Density of states near the Fermi level and Fermi velocity of elemental crystals

Using VASP 6.6.1 with PBEsol, we calculated the density of states near the Fermi level and Fermi velocity for 11 elemental crystals. The table shows what came out. The calculations start from structures that had already been relaxed with PBE.

```
crystal       DOS within 0.2 eV of the Fermi level (states/eV per atom)  mean Fermi velocity (×10⁵ m/s)
Mo (bcc)                                                          0.623                           7.850
Ir (hcp)                                                          1.214                           5.162
Rh (hcp)                                                          1.718                           3.928
In (bcc)                                                          0.471                          14.628
Pd (fcc)                                                          2.245                           2.773
K (P6_3/mmc)                                                      0.796                           7.771
Hf (hcp)                                                          0.814                           3.915
Nb (bcc)                                                          1.525                           5.565
Ru (hcp)                                                          0.808                           6.691
V (bcc)                                                           1.788                           3.923
Ti (hcp)                                                          1.122                           2.662
```

The Fermi velocity and the density of states near the Fermi level mostly move in opposite directions here. The tendency does not hold everywhere. Compare Rh and Ti: the Fermi velocity is 3.928 ×10⁵ m/s for Rh and 2.662 ×10⁵ m/s for Ti, while the density of states near the Fermi level is 1.718 states/eV per atom for Rh and 1.122 states/eV per atom for Ti, so the density of states near the Fermi level of Rh is higher. With Fermi velocities of 3.928 ×10⁵ m/s and 3.915 ×10⁵ m/s, Rh and Hf are nearly alike in this respect, yet the density of states near the Fermi level of Rh is 1.718 states/eV per atom and that of Hf is 0.814 states/eV per atom. The highest density of states near the Fermi level belongs to Pd (2.245 states/eV per atom). The lowest density of states near the Fermi level belongs to In (0.471 states/eV per atom).